**Table: gap between filled and empty levels and defect formation energy of oxygen vacancies**

The 10 oxygen vacancies in the following table were each treated with PBEsol in the unnamed code, and the table shows the calculated gap between filled and empty levels and defect formation energy.

```
crystal,crystal structure,defect,gap between filled and empty levels (eV),defect formation energy (eV)
TiSi2O6,C222,"O vacancy (next to 2 Si), cell of 35 atoms",3.67,5.54
Al2Ga2SnO8,C2/m,"O vacancy (site 3 of 4), cell of 38 atoms",1.84,5.76
ZnO,P4_2/mnm,"O vacancy, +3% biaxial strain in the (001) plane, cell of 31 atoms",1.56,3.91
Mg2ZnCdO4,P4/mmm,"O vacancy (next to 2 Cd and 4 Mg), cell of 31 atoms",1.22,4.05
LuV4AgO12,P-1,"O vacancy (site 6 of 6), cell of 35 atoms",0.22,4.17
NaLiNb2O6,R3,"O vacancy (3-fold site), cell of 39 atoms",0.09,5.92
CdSnO3,R32,"O vacancy (4-fold site), cell of 29 atoms",0.00,3.41
NaV3O8,P2_1/m,"O vacancy (site 6 of 8), cell of 47 atoms",0.00,2.87
NiO,P4_2/mmc,"O vacancy, cell of 31 atoms",0.00,3.44
Mg2Pd3O8,P6_3mc,"O vacancy (next to 3 Pd), cell of 25 atoms",0.00,1.64
```

At the top of the range for defect formation energy is the O vacancy in NaLiNb2O6, with 5.92 eV. At the bottom is the O vacancy in Mg2Pd3O8, with 1.64 eV. On the whole, the gap between filled and empty levels is larger where the defect formation energy is higher. The O vacancy in NaLiNb2O6 and the O vacancy in ZnO go against this tendency. The defect formation energy is higher for the O vacancy in NaLiNb2O6 (5.92 eV) than for the O vacancy in ZnO (3.91 eV), whereas the gap between filled and empty levels of the O vacancy in NaLiNb2O6, 0.09 eV, is smaller than that of the O vacancy in ZnO, 1.56 eV.

All defects are neutral, and their energies refer to atoms exchanged with the pure elements.